Crystals that contain tin: density of states near the Fermi level and Fermi velocity

The table holds the density of states near the Fermi level and Fermi velocity of 10 crystals that contain tin. All values are my own calculations with LDA, run in FLEUR. The crystal structures were relaxed beforehand with PBE, not with the method used here. Calculations like these do not show whether all of these crystals can be made, and some of them exist only on paper.

```
crystal             DOS within 0.2 eV of the Fermi level (states/eV per atom)  mean Fermi velocity (×10⁵ m/s)
Al2Sn (Immm)                                                             0.45                          13.759
Si2Sn (I4/mmm)                                                           0.47                          11.795
SnPb (I-4m2)                                                             0.59                          11.452
CuSn (NiAs type)                                                         0.33                          11.045
AuPdPtSn (F-43m)                                                         0.43                           8.831
PtSn2 (fluorite)                                                         0.37                           8.799
InCuSnBi (P3m1)                                                          0.51                           8.260
CdSnSeS (P4/mmm)                                                         0.19                           7.348
ZnSnO2 (P-6m2)                                                           0.20                           5.171
Pt3Sn (Cu3Au type)                                                       0.30                           2.980
```

In this set the density of states near the Fermi level is lowest for CdSnSeS (0.19 states/eV per atom) and highest for SnPb (0.59 states/eV per atom). On the whole, the density of states near the Fermi level is higher where the Fermi velocity is higher. CuSn does not fit this: its Fermi velocity is higher than that of InCuSnBi (11.045 ×10⁵ m/s against 8.260 ×10⁵ m/s), yet its density of states near the Fermi level is lower (0.33 states/eV per atom against 0.51 states/eV per atom).